The following table summarises surface energy, minimum direct gap and electron affinity for 12 films that contain magnesium. The values were computed in GPAW at the PBE level.

```
crystal	crystal structure	film	surface energy (J/m²)	minimum direct gap (eV)	electron affinity (eV)
MgSnBi2(11-20)	R3m	4.8 Å	0.27	0.70	4.050
MgCd3Te2Se2(11-20)	P3m1	9.0 Å	0.20	1.62	3.958
Mg3Zn3Se5S(010)	Cm	12.3 Å	0.39	2.12	3.899
BaMg2Sb2(10-11)	P-3m1	11.2 Å	0.64	0.83	3.796
SrMg2Bi2(11-20)	P-3m1	7.3 Å	0.52	0.53	3.619
MgZnO2(11-20)	P3m1	4.9 Å	1.13	2.20	3.499
MgGeN2(100)	Pna2_1	5.6 Å	1.52	1.54	3.466
Mg4Te3Se(010)	Cm	11.3 Å	0.29	2.48	3.367
MgSiO3(100)	C2/m	20.8 Å	0.91	3.23	3.353
CaMgH4(100)	P2_1/m	11.5 Å	0.70	2.94	3.190
MgF2(100)	rutile	11.7 Å	0.64	6.55	3.079
Mg2ZnO3(100)	C2/m	19.2 Å	0.75	2.59	2.675
```

On the whole, the electron affinity is smaller where the minimum direct gap is larger, although the tendency is not strict. The tendency does not hold for MgCd3Te2Se2(11-20) compared with SrMg2Bi2(11-20). With minimum direct gap values of 1.62 eV and 0.53 eV, their electron affinities are 3.958 eV and 3.619 eV, so the electron affinity of MgCd3Te2Se2(11-20) is larger. At the ends of the range of the minimum direct gap stand MgF2(100) (6.55 eV) and SrMg2Bi2(11-20) (0.53 eV).